# Crystals of four elements compared by Poisson's ratio and Debye temperature

The table lists Poisson's ratio and Debye temperature for 7 crystals of four elements, calculated with SevenNet-l3i5 in SevenNet 0.13.0.

| crystal | structure | Poisson's ratio | elastic Debye temperature (K) |
|---|---|---|---|
| Cu4Au3PdSn4 | Amm2 | 0.4095 | 166.7 |
| NiCu4Au3Sn4 | Amm2 | 0.4084 | 172.8 |
| Zn3HgTe3S | Pmm2 | 0.3284 | 189.4 |
| Al7Co3Ni2Pt2 | P2/m | 0.3957 | 319.1 |
| TiFe2BiO6 | R3 | 0.3902 | 323.6 |
| Ti2WMoSi4 | Pmm2 | 0.3414 | 402.1 |
| Zr2HfSiO8 | Cmmm | 0.2946 | 597.0 |

No crystal in the table exceeds Zr2HfSiO8 in Debye temperature (597.0 K), and none falls below Cu4Au3PdSn4 (166.7 K). On the whole, the Poisson's ratio is lower for crystals whose Debye temperature is higher. Not every pair fits. Although the Debye temperature of TiFe2BiO6 is higher than that of Zn3HgTe3S (323.6 K, 189.4 K), its Poisson's ratio, 0.3902, is higher than the 0.3284 of Zn3HgTe3S.